# Mean nearest-neighbour distance and density of crystals of space group Pm

The values of mean nearest-neighbour distance and density in this table are calculated, not measured. They come from PBEsol runs in GPAW for 16 crystals of space group Pm. The column of mean atomic mass comes from the formula, not from the calculations.

```
crystal      mean nearest-neighbour distance (Å)  mean atomic mass (u)  density (g/cm³)
Ta3W4Mo                                    2.622                   172             17.1
K2Y2S3O                                    2.620                    46              3.3
Ni3CuAg2Sn2                                2.572                    87              9.9
Al5CuPt2                                   2.556                    74              8.3
Ti4W3MoSi8                                 2.494                    66              7.8
HfTi2WSi4                                  2.487                    71              7.9
AlGa2InAs4                                 2.479                    73              5.0
Zr4W3MoSi8                                 2.477                    77              8.2
NiPd2IrGe4                                 2.431                    94             10.4
Ni8Si7Ge                                   2.276                    46              6.4
Co2Ni2Si3Ge                                2.274                    49              6.8
Fe3NiP4                                    2.205                    44              6.5
Si7Ge3PbC5                                 2.044                    43              4.9
AlGaIn2N4                                  1.974                    48              6.0
Ge5SnN8                                    1.859                    42              5.4
Zr3Si3N8                                   1.826                    34              4.1
```

The mean nearest-neighbour distance ranges from 1.826 Å for Zr3Si3N8 to 2.622 Å for Ta3W4Mo. Where the mean atomic mass is higher, the mean nearest-neighbour distance is mostly larger too. Compare NiPd2IrGe4 with K2Y2S3O. The mean atomic mass of NiPd2IrGe4 is higher, at 94 u versus 46 u. Its mean nearest-neighbour distance, at 2.431 Å versus 2.620 Å, is smaller all the same.